## Maximum shift of a host atom and outward shift of the neighbours for a set of point defects in crystals that contain platinum

The values of maximum shift of a host atom and outward shift of the neighbours in this table are calculated, not measured. They come from rev-vdW-DF2 runs in CP2K for 7 point defects in crystals that contain platinum.

```
crystal     crystal structure                                                                                         defect  max. shift of a host atom (Å)  mean outward shift of neighbours (Å)
ZrPtTeSe3                P3m1                                                            Se-on-Pt antisite, cell of 24 atoms                          0.200                                 0.145
PtPBr                    P3m1                                                                    P vacancy, cell of 26 atoms                          0.198                                 0.055
PtSnS4                   P2/m  S vacancy (next to 2 Pt and 1 Sn), −2.25% biaxial strain in the (001) plane, cell of 23 atoms                          0.228                                 0.052
PdPtSi2                P2_1/m                                                     Si vacancy (site 1 of 2), cell of 31 atoms                          0.161                                -0.015
Pt2TeSeS2                P3m1                                                            Pt-on-Se antisite, cell of 24 atoms                          0.208                                -0.053
PtSn2Se5S                P3m1                                               S-on-Sn antisite (site 2 of 2), cell of 36 atoms                          0.110                                -0.092
PtGeSb2Te5               P3m1                                                     Sb vacancy (site 2 of 2), cell of 35 atoms                          0.207                                -0.116
```

The outward shift of the neighbours ranges from -0.116 Å for the Sb vacancy in PtGeSb2Te5 to 0.145 Å for the Se-on-Pt antisite in ZrPtTeSe3. The outward shift of the neighbours and the maximum shift of a host atom show no clear relation in this table.